**Calculated mean nearest-neighbour distance and surface energy for films with (110) faces**

This table gathers the mean nearest-neighbour distance and surface energy of 18 films with (110) faces, all computed at the PET-MAD-S 1.6+D3(BJ) level with UPET 0.3.1.

```
crystal           crystal structure    film  mean nearest-neighbour distance (Å)  surface energy (J/m²)
SrB6(110)                     Pm-3m   8.9 Å                                 1.85                   3.49
NbP(110)                     I4_1md   5.9 Å                                 2.45                   2.59
InAlN2(110)                   I-42d   8.3 Å                                 1.91                   2.17
NbNO(110)                    I4_1md   5.6 Å                                 1.88                   1.55
Sc3Al2N5(110)                I4/mmm   8.7 Å                                 2.06                   1.55
Sc2InN3(110)                 I4/mmm   6.7 Å                                 2.22                   1.50
SrO(110)                  rock salt   7.2 Å                                 2.38                   1.44
BeS(110)                zinc blende   5.2 Å                                 2.04                   0.91
InP(110)                zinc blende  16.9 Å                                 2.53                   0.85
CdSnAs2(110)                  I-42d   4.3 Å                                 2.55                   0.62
InSb(110)               zinc blende   6.9 Å                                 2.81                   0.60
GaSb(110)               zinc blende   4.4 Å                                 2.61                   0.59
CuInS2(110)                   I-42d   3.9 Å                                 2.30                   0.58
GaAgSe2(110)                  I-42d   6.4 Å                                 2.41                   0.51
InAgSe2(110)                  I-42d   6.6 Å                                 2.55                   0.47
AlAgTe2(110)                  I-42d  13.2 Å                                 2.63                   0.46
Na3Li3I2Cl4(110)               P2/m   6.9 Å                                 2.48                   0.29
CsKF2(110)                   P4/mmm  11.4 Å                                 2.72                   0.15
```

The surface energy ranges from 0.15 J/m² for CsKF2(110) to 3.49 J/m² for SrB6(110). A higher surface energy usually goes along with a smaller mean nearest-neighbour distance, although the pattern is not strict. The tendency does not hold everywhere. For NbP(110), the surface energy is 2.59 J/m², above the 0.91 J/m² of BeS(110), but the mean nearest-neighbour distance of NbP(110), 2.45 Å, is larger than that of BeS(110), 2.04 Å.